The table lists shear modulus, elastic constant C44 and elastic constant C11 for 12 crystals of space group P3m1 that contain tellurium. All values were calculated with MACE-MPA-0 in MACE.

```
crystal     shear modulus (GPa)  C44 (GPa)  C11 (GPa)
Hg6TeSe2S3                   14      11.59       63.5
Cd4Hg2Te5S                   12      10.32       55.2
Cd8TeSe3S4                   14      11.78       61.3
Zn6TeSe4S                    24      20.17       88.0
Zn4TeSeS2                    23      19.23       85.1
LaYTe3                       10      21.83       55.0
YCuTeO                       18       8.88      112.7
MgHgTe2                      13      11.05       55.3
CdHg2Te3                     14      11.42       59.0
Zn2TeSe                      22      18.31       79.7
Mg6Te5Se                     13      10.46       59.3
Mg6TeSe4S                    16      15.45       69.4
```

The shear modulus ranges from 10 GPa for LaYTe3 to 24 GPa for Zn6TeSe4S. Where the shear modulus is higher, the elastic constant C11 is mostly higher too. Zn4TeSeS2 and YCuTeO go against this tendency. Zn4TeSeS2 has the higher shear modulus of the two (23 GPa against 18 GPa). Yet its elastic constant C11 is lower: 85.1 GPa against 112.7 GPa. The mean shear modulus is 23 GPa for crystals that contain zinc, of which there are 3. For the rest it is 14 GPa.